## Calculated distance to the site's neighbours and change in volume per atom of point defects in crystals that contain silver

The table holds distance to the site's neighbours and change in volume per atom for 9 point defects in crystals that contain silver. The values come from CHGNet 0.3.0 calculations run in the chgnet package.

| crystal | crystal structure | defect | mean distance to neighbours (Å) | change in volume (%) |
|---|---|---|---|---|
| Ni4CuAgSn2 | R-3m | 6.25% Mn | 2.889 | 1.0 |
| Li2AgP | P6_3/mmc | 25% Cd | 2.886 | 7.3 |
| ZnAg2SiTe4 | I-4 | Ga-doped, cell of 40 atoms | 2.664 | 0.3 |
| NiAg2O2 | R-3m | 25% N | 1.936 | -1.0 |
| CoAgO2 | P6_3/mmc | 25% Zn | 2.043 | 3.6 |
| BaAg2Ge2 | I4/mmm | 10% Ga | 2.719 | 0.3 |
| Ag2Te | P2_1/c | 6.25% Pb | 3.299 | 7.7 |
| AgInTe2 | I-42d | As-doped, cell of 32 atoms | 2.608 | -1.9 |
| Ag2PbO2 | C2/c | 12.5% Zn | 1.852 | 0.1 |

Change in volume per atom and distance to the site's neighbours tend to rise together in this table. Compare CoAgO2 with 25% Zn with BaAg2Ge2 with 10% Ga: change in volume per atom 3.6 % against 0.3 %, distance to the site's neighbours 2.043 Å against 2.719 Å. The change in volume per atom of CoAgO2 with 25% Zn is larger, yet its distance to the site's neighbours is smaller.